## Results for films that contain iron: work function, maximum atomic spin moment and density of states near the Fermi level

In the table I have put together the work function, maximum atomic spin moment and density of states near the Fermi level of 8 films that contain iron. I calculated every value myself in VASP 6.6.1 at the r2SCAN level.

| crystal | crystal structure | film | work function (eV) | max. spin moment of an atom (μB) | DOS within 0.2 eV of the Fermi level (states/eV per atom) |
|---|---|---|---|---|---|
| Al3Fe4(001) | I4/mmm | 9.8 Å | 3.8 | 2.572 | 0.3 |
| ZrFe6Ge4(0001) | R-3m | 13.1 Å | 5.2 | 2.913 | 0.5 |
| FeSn(10-11) | P6/mmm | 8.4 Å | 4.4 | 2.858 | 0.5 |
| GaFe(110) | CsCl type | 10.2 Å | 4.7 | 2.834 | 0.6 |
| FeNi(001) | Pmma | 4.3 Å | 4.7 | 3.132 | 0.6 |
| FePdTe2(11-20) | P-3m1 | 8.0 Å | 4.9 | 3.287 | 0.7 |
| FeCo8Ni3(10-10) | P-31m | 7.4 Å | 4.4 | 2.803 | 0.9 |
| FeCo3(111) | Cu3Au type | 6.0 Å | 5.0 | 3.015 | 1.0 |

At the top of the range for maximum atomic spin moment is FePdTe2(11-20) with 3.287 μB, and at the bottom is Al3Fe4(001) with 2.572 μB. As far as I can see, the maximum atomic spin moment tends to be larger where the work function is larger, with some exceptions. An example that breaks the pattern is ZrFe6Ge4(0001) compared with FeNi(001). Its work function (5.2 eV) is larger than that of FeNi(001) (4.7 eV), and still its maximum atomic spin moment (2.913 μB) is smaller than the 3.132 μB of FeNi(001).